This table gives the minimum direct gaps for 10 crystals of three elements. The values come from calculations with HSEsol, done in VASP. The structures used here come from an earlier relaxation with r2SCAN+D3(BJ). The mean atomic mass is not a result of the calculations. It follows from the formula.

```
crystal           minimum direct gap (eV)  mean atomic mass (u)
AlB3N4 (Pmm2)                         4.2                 14.43
Hg2SO4 (P2/c)                         3.9                 71.03
ZnSn3O4 (Pmm2)                        2.4                 60.69
ScAlSe3 (P3m1)                        2.1                 61.77
Al2TeSe (R3m)                         2.0                 65.13
BiTeCl (P6_3mc)                       1.7                124.01
Mo2Se3S (Pmn2_1)                      1.7                 76.81
ZnSnN2 (P2_1/c)                       1.3                 53.03
ZnIn2S4 (P6_3mc)                      1.1                 60.47
AlB3P4 (Pmm2)                         0.8                 22.91
```

In this table, the minimum direct gap and the mean atomic mass show no clear relation. The minimum direct gap is largest for AlB3N4, with 4.2 eV. It is smallest for AlB3P4, with 0.8 eV.